## Maximum atomic spin moment and density of states near the Fermi level for a set of crystals that contain manganese

The values in the table below are the maximum atomic spin moment and density of states near the Fermi level of 10 crystals that contain manganese, calculated with SCAN using VASP. The crystal structures themselves had been relaxed beforehand with PBEsol.

| crystal | structure | max. spin moment of an atom (μB) | DOS within 0.2 eV of the Fermi level (states/eV per atom) |
|---|---|---|---|
| MnW | Cmm2 | 2.0 | 0.8 |
| SrMnPb2 | P4/nmm | 4.0 | 0.7 |
| MnNiP | P-62m | 3.0 | 0.6 |
| RbMn2AsSe | I-4m2 | 4.2 | 0.5 |
| TaMnSi2Pb2 | C2/m | 3.9 | 0.5 |
| MnFeNi6 | P4/mmm | 3.6 | 0.4 |
| Ti2MnCoO6 | R3 | 4.0 | 0.3 |
| Mn2AlB2 | Cmmm | 0.5 | 0.3 |
| LaMnSi2 | Cmcm | 2.2 | 0.3 |
| Mn2ZnS3 | Immm | 4.4 | 0.2 |

Sorting the table by maximum atomic spin moment does not bring the density of states near the Fermi level into any recognisable order. Mn2ZnS3 comes out with the largest maximum atomic spin moment in the table (4.4 μB), and Mn2AlB2 with the smallest maximum atomic spin moment (0.5 μB).